Calculations with HSE06@PBE, carried out in GPAW, give the minimum direct gap and electron affinity of the 15 films with (11-20) faces listed below. Structural relaxation had already been done with r2SCAN, and the calculations use those structures.

```
crystal,crystal structure,film,minimum direct gap (eV),electron affinity (eV)
ZnHgSeS(11-20),P3m1,8.1 Å,2.3,4.21
Ga2AsP(11-20),R3m,7.8 Å,2.3,3.74
AlIn2Sb3(11-20),P3m1,9.1 Å,1.5,3.64
CdZnS2(11-20),P3m1,5.9 Å,3.3,3.57
CdSe(11-20),wurtzite,4.3 Å,2.9,3.55
ZnBeCdSe3(11-20),P3m1,7.9 Å,2.9,3.54
AlGaAsP(11-20),P3m1,3.9 Å,2.8,3.43
AlGa4As5(11-20),R3m,4.0 Å,2.5,3.38
MgCdTe2(11-20),R3m,6.9 Å,2.6,3.33
MgZnTe2(11-20),P3m1,8.8 Å,3.0,3.05
KAsF6(11-20),R-3,3.7 Å,8.4,2.86
Ca2TeSe(11-20),R3m,7.1 Å,3.1,2.36
NaTaN2(11-20),R-3m,7.8 Å,2.1,2.31
Ba2PCl(11-20),R-3m,4.6 Å,1.9,1.52
CsLiS(11-20),P6_3/mmc,8.5 Å,3.0,1.33
```

No clear relation between minimum direct gap and electron affinity appears in this table. Taken on their own, the 4 crystals that contain zinc give a mean electron affinity of 3.59 eV, against 2.86 eV for the rest. ZnHgSeS(11-20) has the largest electron affinity in the table, 4.21 eV, and CsLiS(11-20) the smallest electron affinity, 1.33 eV.